### Gap between filled and empty levels and maximum atomic spin moment of point defects in crystals that contain hafnium

For 6 point defects in crystals that contain hafnium, the gap between filled and empty levels and maximum atomic spin moment were computed at the PBE+D3(BJ) level with the unnamed plane-wave code. The results are collected in the table.

```
crystal	crystal structure	defect	gap between filled and empty levels (eV)	max. spin moment of an atom (μB)
HfNCl	R-3m	N interstitial, +1.6% biaxial strain in the (0001) plane, cell of 25 atoms	0.416	0.320
ZrHfS4	P-3m1	Nb-doped, cell of 54 atoms	0.000	0.263
HfTiCl8	P2	S-doped, cell of 30 atoms	0.743	0.499
ZrHfBr8	P2	S-doped, cell of 40 atoms	0.505	0.480
Hf3TiSe4S4	P3m1	Se vacancy (site 3 of 4), cell of 47 atoms	0.000	0.464
HfBrN	Pmmn	Br vacancy, cell of 23 atoms	0.095	0.057
```

Crystals with a larger maximum atomic spin moment tend to have a larger gap between filled and empty levels as well. Against this trend, the gap between filled and empty levels of the Se vacancy in Hf3TiSe4S4 (0.000 eV) is smaller than that of the Br vacancy in HfBrN (0.095 eV), even though the maximum atomic spin moment of the Se vacancy in Hf3TiSe4S4 (0.464 μB) is larger than that of the Br vacancy in HfBrN (0.057 μB).